We consider 7 crystals that contain zinc. Their formation energy and volume per atom were calculated at the r2SCAN level with VASP 6.6.1 and are listed in the table. The mean atomic mass in the table is not a result of the calculations but follows directly from the formula.

```
crystal,structure,formation energy (eV/atom),volume per atom (Å³),mean atomic mass (u)
ScZn2Al2InO8,C2/m,-2.66,10.89,34
MgZnO2,Cmmm,-2.27,12.35,30
ZnCdSeS,Pmc2_1,-0.82,23.94,72
MgZnTe2,P3m1,-0.79,31.15,86
La2Zn6Sn3,P-62m,-0.41,21.96,93
Zn4SiSn3As8,C2,-0.23,24.38,78
ZnAg2GeTe4,I-4,-0.22,30.49,108
```

The largest volume per atom in the table belongs to MgZnTe2 (31.15 Å³), and the smallest to ScZn2Al2InO8 (10.89 Å³). A higher formation energy is mostly accompanied by a larger volume per atom in this set, though not in every case. Compared with MgZnTe2, Zn4SiSn3As8 has a higher formation energy (-0.23 eV/atom versus -0.79 eV/atom) but a volume per atom that is smaller (24.38 Å³ versus 31.15 Å³), contrary to the general tendency.